Computed lattice parameter a, density and maximum atomic spin moment of selected crystals of space group P6_322

Table contents: lattice parameter a, density and maximum atomic spin moment of 9 crystals of space group P6_322, from PBEsol calculations performed with VASP.

| crystal | a (Å) | density (g/cm³) | max. spin moment of an atom (μB) |
|---|---|---|---|
| Co3N | 4.4643 | 8.588 | 0.83 |
| Fe3N | 4.5783 | 7.790 | 1.96 |
| Ni3O | 4.6883 | 8.016 | 0.29 |
| BaFe2O4 | 5.2983 | 4.812 | 3.35 |
| Nb3CrSe6 | 5.9547 | 6.967 | 2.79 |
| Nb3NiSe6 | 5.9587 | 7.182 | 0.49 |
| Nb3VSe6 | 5.9652 | 6.889 | 1.82 |
| Nb3MnSe6 | 5.9845 | 6.848 | 3.69 |
| BaFe2Se4 | 6.3021 | 4.725 | 2.87 |

The largest maximum atomic spin moment is found for Nb3MnSe6, the smallest maximum atomic spin moment for Ni3O. A larger maximum atomic spin moment is mostly accompanied by a lower density. Nb3MnSe6 deviates from this trend: its maximum atomic spin moment (3.69 μB) exceeds that of BaFe2Se4 (2.87 μB), yet its density (6.848 g/cm³) is higher than that of BaFe2Se4 (4.725 g/cm³).